**Crystals that contain silicon: effective hole mass and band gap**

All values in this table were calculated with LAK, using VASP. It covers the effective hole mass and band gap of 8 crystals that contain silicon. Before these calculations, all structures were relaxed with PBE.

| crystal | hole mass (mₑ) | band gap (eV) |
|---|---|---|
| Si3N4 (P6_3/m) | 1.06 | 5.3 |
| SiGeS4 (I-4) | 1.36 | 3.0 |
| Si3Ge3N8 (R-3m) | 0.67 | 2.6 |
| TiSi3O8 (C2/m) | 1.52 | 2.4 |
| SiGeO4 (P2_1/c) | 1.35 | 3.7 |
| SnSiO4 (C222_1) | 3.92 | 3.5 |
| LaTaSi2O8 (I-4) | 1.27 | 3.6 |
| Si3N4 (P31c) | 1.43 | 5.7 |

- Of all entries, SnSiO4 had the largest effective hole mass (3.92 mₑ) and Si3Ge3N8 the smallest (0.67 mₑ).
- No clear relation between the band gap and the effective hole mass was found in this table.
- Of the entries, 4 contain oxygen. Their mean effective hole mass was 2.02 mₑ, against 1.13 mₑ for the others.